The workflow computed maximum atomic spin moments for 8 crystals of three elements. It used LAK as the method and VASP 6.6.1 as the program. The results are collected in the following table. PBE was used for an earlier relaxation of the crystal structures. The column for mean atomic mass does not come from the calculations. It is derived from the formula of each crystal.

| crystal | structure | max. spin moment of an atom (μB) | mean atomic mass (u) |
|---|---|---|---|
| Fe2Ni9Pt | P-3m1 | 3.253 | 70 |
| Al8CoNi7 | Pmmm | 1.214 | 43 |
| VFeO4 | Cmmm | 3.858 | 28 |
| Fe3Co3Pt2 | P-4m2 | 3.202 | 92 |
| MnAs2O6 | P-31m | 4.594 | 33 |
| TiNb3Co8 | P-4m2 | 1.754 | 67 |
| TiAl2Co2 | I4/mmm | 1.820 | 44 |
| Zn2Ni3O5 | R-3m | 1.711 | 39 |

For MnAs2O6, the maximum atomic spin moment is 4.594 μB. No other crystal in the table reaches this value. At the other end, Al8CoNi7 has the smallest maximum atomic spin moment, 1.214 μB. No clear tendency links the mean atomic mass to the maximum atomic spin moment in these data. Averaged over the 4 crystals that contain cobalt, the maximum atomic spin moment is 1.998 μB. Averaged over the others, it is 3.354 μB.